**Summary: distance to the site's neighbours and change in volume per atom of point defects in crystals that contain sulfur**

I calculated the distance to the site's neighbours and change in volume per atom of 18 point defects in crystals that contain sulfur with PBE+D3(BJ), using VASP, and the values are collected below.

```
crystal      crystal structure                                                              defect  mean distance to neighbours (Å)  change in volume (%)
In2SeS                   P-6m2                                                              25% Zn                             2.42                  -5.5
In4TeSe2S                 P3m1                                           P-doped, cell of 32 atoms                             2.52                  -2.4
HfTiSe2S2                   Pm                                           P-doped, cell of 24 atoms                             2.49                  -1.4
ZrHfTi2S8                 P2/m                                                            12.5% As                             2.67                  -1.3
MoSeS                   P6_3mc                                           N-doped, cell of 24 atoms                             2.00                  -1.3
Hf2Te2SeS                 P3m1                                          Nb-doped, cell of 36 atoms                             2.82                  -1.2
Mo4Te3SeS4                P3m1                                                               25% V                             2.38                  -1.0
WMoSe3S                   P3m1                                          As-doped, cell of 24 atoms                             2.55                  -0.8
Ga4Te2SeS                 P3m1                                          Si-doped, cell of 32 atoms                             2.54                  -0.4
ReMo3S8                   Pmm2                                                            6.25% Cl                             2.50                   0.2
Zr2Hf3Te5S5               P3m1                                                             6.67% I                             2.96                   0.2
TaMoSe2S2                P-6m2  Sb-doped, −3% biaxial strain in the (0001) plane, cell of 24 atoms                             2.75                   0.5
Zr2HfSe4S2                P3m1                                          Bi-doped, cell of 36 atoms                             3.05                   0.6
Nb2Se3S                   P3m1                                          As-doped, cell of 24 atoms                             2.56                   0.7
HfS2                 CdI2 type                                          La-doped, cell of 27 atoms                             2.84                   1.1
Hf3SeS5                   P3m1                                                               5% Bi                             2.99                   1.9
Sn4Se3S5                  P3m1                                                              25% Bi                             2.84                   2.0
TaNbS4                   P-3m1                                                            12.5% Br                             2.69                   2.3
```

In general, where the distance to the site's neighbours is larger, the change in volume per atom tends to be larger too. This does not hold for ZrHfTi2S8 with 12.5% As and ReMo3S8 with 6.25% Cl. With 2.67 Å against 2.50 Å, ZrHfTi2S8 with 12.5% As has the larger distance to the site's neighbours, yet its change in volume per atom is smaller: -1.3 % against 0.2 %.